## Calculated density and volume per atom for crystals that contain zirconium

Below, the table shows the density and volume per atom of 12 crystals that contain zirconium, as we calculate them with SevenNet-l3i5 in SevenNet 0.13.0. The formula of each crystal fixes its mean atomic mass, so this column is not a result of the calculations.

| crystal | density (g/cm³) | mean atomic mass (u) | volume per atom (Å³) |
|---|---|---|---|
| ZrSiGe2O8 (Cmmm) | 5.342 | 32.7 | 10.2 |
| Zr2Hf2TiN5 (R-3m) | 9.436 | 65.7 | 11.6 |
| Zr2TaSi9C12 (P31m) | 4.454 | 31.7 | 11.8 |
| ZrHfZn2O6 (R3) | 6.846 | 49.6 | 12.0 |
| NaScZr2O6 (I-42m) | 4.426 | 34.6 | 13.0 |
| Zr3N2 (R-3c) | 6.816 | 60.3 | 14.7 |
| ZrSi2 (Cmcm) | 4.838 | 49.1 | 16.9 |
| Zr4S5O3 (Pm) | 4.066 | 47.8 | 19.5 |
| ZrHfS3O (Amm2) | 5.316 | 63.6 | 19.9 |
| Zr5CuSb3 (P6_3/mcm) | 7.771 | 98.3 | 21.0 |
| Zr2CuSb3 (P-4m2) | 7.578 | 101.9 | 22.3 |
| Zr3HfSe8 (P-4m2) | 6.176 | 90.3 | 24.3 |

At 24.3 Å³, the volume per atom of Zr3HfSe8 is the largest volume per atom in the table. The smallest volume per atom belongs to ZrSiGe2O8, with 10.2 Å³. The mean atomic mass and the volume per atom mostly rise together: a higher mean atomic mass usually comes with a larger volume per atom. The trend breaks for Zr2Hf2TiN5 and Zr4S5O3. Although the mean atomic mass of Zr2Hf2TiN5 is higher (65.7 u, compared with 47.8 u for Zr4S5O3), the volume per atom of Zr2Hf2TiN5 is smaller (11.6 Å³, compared with 19.5 Å³). Averaged over the 3 crystals that contain silicon, the volume per atom is 13.0 Å³. For the remaining crystals, the mean is 17.6 Å³.